**Formation energy and band gap in crystals of space group Pnma that contain aluminium**

The formation energy and band gap of 6 crystals of space group Pnma that contain aluminium follow. They were calculated with SIESTA, using PBE. The mass column needs no calculation. The formula fixes it.

```
crystal	mean atomic mass (u)	formation energy (eV/atom)	band gap (eV)
CsAlH4	27.32	-0.340	5.144
Al3Ni	34.91	-0.400	0.000
TiAl	37.42	-0.401	0.000
AlHO2	15.00	-2.333	5.730
Al2O3	20.39	-2.749	4.261
YAlO3	32.78	-3.382	5.624
```

Compare AlHO2 and YAlO3. Band gap: 5.730 eV and 5.624 eV. Mean atomic mass: 15.00 u and 32.78 u. Similar band gap, different mean atomic mass. The band gap and the mean atomic mass tend to move in opposite directions. A larger band gap usually comes with a lower mean atomic mass. Compare YAlO3 and Al2O3. The band gap of YAlO3 is larger: 5.624 eV against 4.261 eV. But its mean atomic mass is higher: 32.78 u against 20.39 u. For the 3 crystals that contain oxygen, the band gap averages 5.205 eV. The remaining crystals average 1.715 eV.